Below you will find density of states near the Fermi level and substitution energy of 11 point defects in crystals that contain copper. The numbers come from PBEsol calculations run in VASP 6.6.1.

| crystal | crystal structure | defect | DOS within 0.4 eV of the Fermi level (states/eV per atom) | substitution energy (eV) |
|---|---|---|---|---|
| LaCuSi | P6_3/mmc | As-doped, cell of 24 atoms | 0.6 | -1.174 |
| Th8Cd3Cu | P422 | Ga-doped, cell of 24 atoms | 1.2 | -0.926 |
| Al5FeCu4 | P4/mmm | Ru-doped, cell of 40 atoms | 0.3 | -0.561 |
| NiCu | P4/mmm | Pd-doped, cell of 32 atoms | 1.5 | -0.116 |
| Cu3Se2 | P-42_1m | In-doped, cell of 30 atoms | 0.5 | -0.037 |
| La2CuAgSi2 | P-6m2 | Cd-doped, cell of 24 atoms | 0.7 | 0.183 |
| LaGa3Cu | I4mm | Ag-doped, cell of 25 atoms | 0.3 | 0.275 |
| SrCu2Sb2 | Cmme | Si-doped, cell of 30 atoms | 0.3 | 0.359 |
| Ga2Cu | P4/mmm | Si-doped, cell of 24 atoms | 0.3 | 0.383 |
| InCu3O2 | R-3m | Cd-doped, cell of 24 atoms | 0.2 | 0.447 |
| Al5NiCu2Ag2 | Cm | Sn-doped, cell of 30 atoms | 0.2 | 0.684 |

Sorting by substitution energy mostly sorts by density of states near the Fermi level in reverse: crystals with a higher substitution energy generally show a lower density of states near the Fermi level. Pd-doped NiCu and As-doped LaCuSi are a case where it does not hold. Pd-doped NiCu has -0.116 eV for substitution energy and As-doped LaCuSi has -1.174 eV, yet the density of states near the Fermi level of Pd-doped NiCu is higher, at 1.5 states/eV per atom against 0.6 states/eV per atom. Defect energies are for neutral defects, with atoms exchanged with the pure elements.